Point defects in crystals that contain silicon: defect formation energy and density of states near the Fermi level

For 8 point defects in crystals that contain silicon we computed the defect formation energy and density of states near the Fermi level with PBE in the unnamed code, and the results are collected in the table.

| crystal | crystal structure | defect | defect formation energy (eV) | DOS within 0.4 eV of the Fermi level (states/eV per atom) |
|---|---|---|---|---|
| ZrSi | Pnma | Si interstitial, cell of 33 atoms | 5.89 | 0.36 |
| Co2PtSi6 | Immm | Co vacancy, cell of 35 atoms | 2.81 | 0.25 |
| WMoSi2Ge2 | Cmmm | W vacancy, cell of 35 atoms | 2.05 | 0.17 |
| TiMo2Si6 | C222 | B interstitial, cell of 37 atoms | 1.63 | 0.33 |
| Ti3MoSi8 | Imm2 | Mo-on-Ti antisite (site 2 of 2), cell of 36 atoms | 1.36 | 0.44 |
| CoNiSi2 | P2_1 | Ni-on-Co antisite, cell of 32 atoms | 0.37 | 0.36 |
| Co3NiSi8 | I4/mmm | Ni-on-Co antisite (site 1 of 2), cell of 24 atoms | 0.13 | 0.23 |
| Ni3Pd2Pt3Si4 | Pm | Pt-on-Ni antisite (4-fold site), cell of 24 atoms | −0.08 | 0.21 |

In this table the density of states near the Fermi level and the defect formation energy show no clear relation to each other. The defect formation energy spans the range from −0.08 eV for the Pt-on-Ni antisite in Ni3Pd2Pt3Si4 to 5.89 eV for the Si interstitial in ZrSi. For the 3 crystals that contain nickel, the defect formation energy averages 0.14 eV, compared with 2.75 eV for all the others. We treat the defects as neutral, and the defect energies assume that atoms are exchanged with the pure elements.